### Calculated shear modulus, elastic constant C44 and Debye temperature of crystals that contain mercury

The table lists the shear modulus, elastic constant C44 and Debye temperature of 9 crystals that contain mercury. All values were calculated with PET-OMat-S in UPET.

| crystal | shear modulus (GPa) | C44 (GPa) | elastic Debye temperature (K) |
|---|---|---|---|
| Na4HgAs2 (R-3m) | 12 | 6.5 | 192 |
| Cd2Hg2Te3Se (P3m1) | 13 | 11.2 | 145 |
| Ac4MgHgGe2 (R-3m) | 13 | 12.7 | 133 |
| Hg5Te4S (I4/mmm) | 15 | 12.2 | 142 |
| HgTe (zinc blende) | 18 | 24.2 | 154 |
| Zn4HgTe5 (I-4) | 19 | 26.8 | 191 |
| Zn3Hg3TeSe3S2 (P31m) | 20 | 17.1 | 196 |
| LiHgAs (half-Heusler) | 21 | 25.2 | 204 |
| CdNi4HgO8 (I-4m2) | 39 | 65.4 | 353 |

The data show a tendency for the elastic constant C44 and the shear modulus to move together. A crystal with a higher elastic constant C44 mostly has a higher shear modulus. A counterexample is found in Ac4MgHgGe2 and Hg5Te4S. With 12.7 GPa against 12.2 GPa, Ac4MgHgGe2 has the higher elastic constant C44. With 13 GPa against 15 GPa, its shear modulus is still lower than that of Hg5Te4S. CdNi4HgO8 shows the highest elastic constant C44 in the table, with 65.4 GPa. Na4HgAs2 lies at the other end, with 6.5 GPa.